## Table of degree of spin polarisation near the Fermi level, density of states near the Fermi level and maximum atomic spin moment for crystals that contain iron

I calculated the degree of spin polarisation near the Fermi level, density of states near the Fermi level and maximum atomic spin moment of 10 crystals that contain iron with RPBE, using Quantum ESPRESSO, and put the results in the table below. The crystal structures come from a prior PBE relaxation. The mean atomic mass in the table is taken from the formula and is not a calculation result.

```json
[
  {"crystal": "Fe3Co2Pt (P4/mmm)", "degree of spin polarisation (%)": 55, "mean atomic mass (u)": 80, "DOS within 0.2 eV of the Fermi level (states/eV per atom)": 0.7, "max. spin moment of an atom (μB)": 2.92},
  {"crystal": "MnFe3CoPd3 (Pmm2)", "degree of spin polarisation (%)": 67, "mean atomic mass (u)": 75, "DOS within 0.2 eV of the Fermi level (states/eV per atom)": 0.9, "max. spin moment of an atom (μB)": 3.71},
  {"crystal": "FeSe (rock salt)", "degree of spin polarisation (%)": 75, "mean atomic mass (u)": 67, "DOS within 0.2 eV of the Fermi level (states/eV per atom)": 1.8, "max. spin moment of an atom (μB)": 3.04},
  {"crystal": "FeSe (NiAs type)", "degree of spin polarisation (%)": 45, "mean atomic mass (u)": 67, "DOS within 0.2 eV of the Fermi level (states/eV per atom)": 1.1, "max. spin moment of an atom (μB)": 2.41},
  {"crystal": "FeSe (wurtzite)", "degree of spin polarisation (%)": 76, "mean atomic mass (u)": 67, "DOS within 0.2 eV of the Fermi level (states/eV per atom)": 1.8, "max. spin moment of an atom (μB)": 3.16},
  {"crystal": "FeRuBi2O6 (Cm)", "degree of spin polarisation (%)": 75, "mean atomic mass (u)": 67, "DOS within 0.2 eV of the Fermi level (states/eV per atom)": 0.5, "max. spin moment of an atom (μB)": 3.52},
  {"crystal": "Fe3Co2Pd (P4/mmm)", "degree of spin polarisation (%)": 56, "mean atomic mass (u)": 65, "DOS within 0.2 eV of the Fermi level (states/eV per atom)": 0.6, "max. spin moment of an atom (μB)": 2.94},
  {"crystal": "FeNi2 (Cmmm)", "degree of spin polarisation (%)": 62, "mean atomic mass (u)": 58, "DOS within 0.2 eV of the Fermi level (states/eV per atom)": 0.8, "max. spin moment of an atom (μB)": 2.81},
  {"crystal": "MnFe3Co2 (P4/mmm)", "degree of spin polarisation (%)": 26, "mean atomic mass (u)": 57, "DOS within 0.2 eV of the Fermi level (states/eV per atom)": 0.8, "max. spin moment of an atom (μB)": 2.83},
  {"crystal": "TiFeO3 (R-3)", "degree of spin polarisation (%)": 100, "mean atomic mass (u)": 30, "DOS within 0.2 eV of the Fermi level (states/eV per atom)": 0.4, "max. spin moment of an atom (μB)": 3.41}
]
```

Of all the entries, MnFe3CoPd3 comes out with the largest maximum atomic spin moment (3.71 μB), while the smallest maximum atomic spin moment belongs to FeSe (NiAs type) (2.41 μB). As a rough trend, the entries with a larger maximum atomic spin moment also have a higher degree of spin polarisation near the Fermi level. One case that doesn't fit is MnFe3CoPd3 compared with FeSe (wurtzite). The maximum atomic spin moment of MnFe3CoPd3 is 3.71 μB and that of FeSe (wurtzite) is 3.16 μB, but the degree of spin polarisation near the Fermi level of MnFe3CoPd3 (67 %) is lower than the 76 % of FeSe (wurtzite). I find almost equal maximum atomic spin moment values for FeNi2 and MnFe3Co2, 2.81 μB and 2.83 μB, but a clear gap in the degree of spin polarisation near the Fermi level, 62 % against 26 %.